Here 9 crystals that contain zinc appear with their shear modulus and longitudinal speed of sound, each computed with PET-OMat-S using UPET 0.3.1.

```
crystal,shear modulus (GPa),longitudinal speed of sound (km/s)
ZnCd3PbTe4Se (C222),7.5,2.814
ZnPbSeS (R3m),14.0,3.118
ZnCdHgSe3 (C222),18.2,3.417
Zn2CdCuO4 (Amm2),19.0,4.781
Zn3Hg3TeSe3S2 (P31m),19.6,3.418
Mg3Zn3SeS5 (P3m1),23.5,5.327
ZnAlAsS (R3m),35.9,5.461
Mg3ZnGe2Sn2N8 (P1),74.0,6.777
ZnSiO3 (R3c),135.8,8.725
```

ZnCd3PbTe4Se shows the lowest longitudinal speed of sound, 2.814 km/s, and ZnSiO3 the highest, 8.725 km/s. In most pairs of crystals, the one with the higher longitudinal speed of sound also has the higher shear modulus. Zn2CdCuO4 and Zn3Hg3TeSe3S2 go against this tendency: Zn2CdCuO4 has the higher longitudinal speed of sound (4.781 km/s against 3.418 km/s), yet its shear modulus is lower (19.0 GPa against 19.6 GPa). Of the crystals, 5 contain selenium. Their mean longitudinal speed of sound is 3.619 km/s, compared with 6.436 km/s for the rest.